## Mean nearest-neighbour distance and density in crystals that contain lithium

The mean nearest-neighbour distance and density of 13 crystals that contain lithium follow. They were calculated with the unnamed code, using r2SCAN.

| crystal | structure | mean nearest-neighbour distance (Å) | density (g/cm³) |
|---|---|---|---|
| Li2Al | Cmcm | 2.70 | 1.367 |
| NaLiO2 | P6_3/mmc | 1.91 | 2.497 |
| Li5MoP2N | P4/mmm | 2.17 | 3.022 |
| Li9Bi2Sb | Immm | 2.86 | 4.536 |
| Li7Pb2 | Cmmm | 2.78 | 4.619 |
| KLi3Tl2I3Br3 | Cm | 3.02 | 4.781 |
| Li4TiNb3 | Im-3m | 2.71 | 4.815 |
| NaLiSc2Te4 | P4/mmm | 2.91 | 4.944 |
| BaLiAgGeSe4 | I-4 | 2.56 | 5.049 |
| Li3Au | Fm-3m | 2.71 | 5.907 |
| Li4GaNi5 | P4/m | 2.41 | 5.946 |
| LiAg2Sn | P4_2/mmc | 2.80 | 7.729 |
| LiAuSb | half-Heusler | 2.76 | 8.347 |

The mean nearest-neighbour distance ranges from 1.91 Å for NaLiO2 to 3.02 Å for KLi3Tl2I3Br3. No consistent relation between the mean nearest-neighbour distance and the density appears in this set.